Elastic constant C33 and Poisson's ratio of crystals that contain rhenium

I ran PET-MAD-S 1.6 calculations in UPET for 9 crystals that contain rhenium. The table gives their elastic constant C33 and Poisson's ratio.

```
crystal	C33 (GPa)	Poisson's ratio
TaRe3Te4S4 (R3m)	101	0.313
Re3WTe4S4 (R3m)	123	0.294
NbRe3Te4S4 (R3m)	90	0.321
ReMoO6 (P4mm)	162	0.278
ReW7 (P-4m2)	559	0.284
MgReN2 (P6_3/mmc)	417	0.220
TiRe3Te4S4 (R3m)	85	0.315
ReWO6 (P4/mmm)	596	0.277
CsRe2BiO8 (P-3m1)	19	0.355
```

The highest elastic constant C33 belongs to ReWO6, with 596 GPa. The lowest belongs to CsRe2BiO8, with 19 GPa. Crystals with a higher elastic constant C33 mostly have a lower Poisson's ratio. It is a tendency, not a strict rule. Compare NbRe3Te4S4 with TiRe3Te4S4. NbRe3Te4S4 has the higher elastic constant C33 of the two, 90 GPa against 85 GPa. Its Poisson's ratio is still higher, 0.321 against 0.315. The mean elastic constant C33 is 426 GPa for the 3 crystals that contain tungsten. It is 146 GPa for all others.